Crystals that contain molybdenum, densities

Computed with PBE (VASP 6.6.1): densities for 14 crystals that contain molybdenum. The mean atomic mass needs no calculation, just the formula.

| crystal | structure | mean atomic mass (u) | density (g/cm³) |
|---|---|---|---|
| W7Mo | Pm-3 | 172.9 | 17.54 |
| CuIrMo2 | Pmm2 | 111.9 | 12.84 |
| AgMo7 | Im-3m | 97.4 | 10.16 |
| NbW4MoC6 | P-6m2 | 83.0 | 12.90 |
| Hf2MoN3 | P-3m1 | 82.5 | 12.25 |
| MoP | Pnma | 63.5 | 7.23 |
| VWMo2Si8 | I-4m2 | 54.3 | 6.71 |
| Nb2MoN3 | P-3m1 | 54.0 | 8.46 |
| HfTi2Mo3N6 | P3m1 | 53.8 | 8.74 |
| Al7Ni3WMo | P312 | 53.7 | 6.32 |
| VMoSi4 | Cmmm | 43.2 | 5.41 |
| MoO3 | P4/nmm | 36.0 | 4.05 |
| Al10NiMo | P312 | 35.4 | 3.83 |
| Li2ZrMoO6 | R3 | 29.7 | 4.47 |

- W7Mo has the highest density (17.54 g/cm³), Al10NiMo the lowest (3.83 g/cm³).
- Where the density is higher, the mean atomic mass is mostly higher as well.
- HfTi2Mo3N6 breaks the pattern relative to MoP, with a higher density (8.74 g/cm³ vs 7.23 g/cm³) but a lower mean atomic mass (53.8 u vs 63.5 u).
- The reason MoP comes out less dense than HfTi2Mo3N6, despite heavier atoms, is its volume per atom of 14.571 Å³ against 10.232 Å³. Since density is mass per atom divided by volume per atom, the extra room outweighs the extra mass.